**Formation energy and mean nearest-neighbour distance of crystals of space group Fm-3m that contain sulfur**

We calculated the formation energy and mean nearest-neighbour distance of 11 crystals of space group Fm-3m that contain sulfur with PBEsol, using VASP 6.6.1. The results are summarized in the table. Mean atomic masses are derived from the formulas and are not outputs of the calculations.

| crystal | formation energy (eV/atom) | mean nearest-neighbour distance (Å) | mean atomic mass (u) |
|---|---|---|---|
| La2TiVS6 | −1.55 | 2.48 | 57 |
| La2TiFeS6 | −1.43 | 2.42 | 57 |
| La2TiCuS6 | −1.34 | 2.49 | 58 |
| Ba2NiMoS6 | −1.00 | 2.52 | 62 |
| SrLaNi2S6 | −0.98 | 2.44 | 54 |
| ScTaPb2S6 | −0.81 | 2.60 | 83 |
| FeCo8S8 | −0.61 | 2.12 | 46 |
| ScPb2PS6 | −0.46 | 2.46 | 68 |
| ScPb2SbS6 | −0.42 | 2.64 | 77 |
| ScPb2AsS6 | −0.39 | 2.56 | 73 |
| ScPb2BiS6 | −0.31 | 2.67 | 86 |

On the whole, the mean atomic mass and the mean nearest-neighbour distance rise together: a higher mean atomic mass mostly goes with a larger mean nearest-neighbour distance. For ScPb2PS6 and La2TiCuS6, the relation is reversed. The mean atomic mass of ScPb2PS6 is higher (68 u against 58 u), but its mean nearest-neighbour distance is smaller (2.46 Å against 2.49 Å). Replacing one element by the next in its group raises the mean nearest-neighbour distance every time in this series: ScPb2PS6 2.46 Å, ScPb2AsS6 2.56 Å, ScPb2SbS6 2.64 Å, ScPb2BiS6 2.67 Å. At 2.67 Å, the mean nearest-neighbour distance of ScPb2BiS6 is the largest in the set. At the other end is FeCo8S8, with 2.12 Å.

Whether every crystal here can be made is beyond what these calculations show. Some of them exist only on paper.